### Comparing effective hole mass and elastic constant C44 in crystals that contain scandium

The table below collects the effective hole mass and elastic constant C44 for 6 crystals that contain scandium, computed with HSE06 in the unnamed code. One column doesn't come from the calculations at all. The mean atomic mass follows directly from each formula.

```
crystal	structure	mean atomic mass (u)	hole mass (mₑ)	C44 (GPa)
ScAuO2	R-3m	68.5	0.393	21.5
ScAgO2	R-3m	46.2	0.716	12.8
Ca2ScBiO6	R-3	43.0	1.211	74.7
YScCO	P6_3mc	40.5	1.099	67.0
Sc4GaN5	R-3m	32.0	0.639	122.2
ScSiO	R-3m	29.7	0.801	86.3
```

- If we look down the elastic constant C44 column, Sc4GaN5 has the highest elastic constant C44, 122.2 GPa, while ScAgO2 has the lowest elastic constant C44, 12.8 GPa.
- There's a trend here: go to a higher elastic constant C44 and the mean atomic mass tends to be lower.
- One exception is ScAuO2 against ScAgO2: ScAuO2 has the higher elastic constant C44 (21.5 GPa against 12.8 GPa), yet its mean atomic mass is higher, 68.5 u against 46.2 u.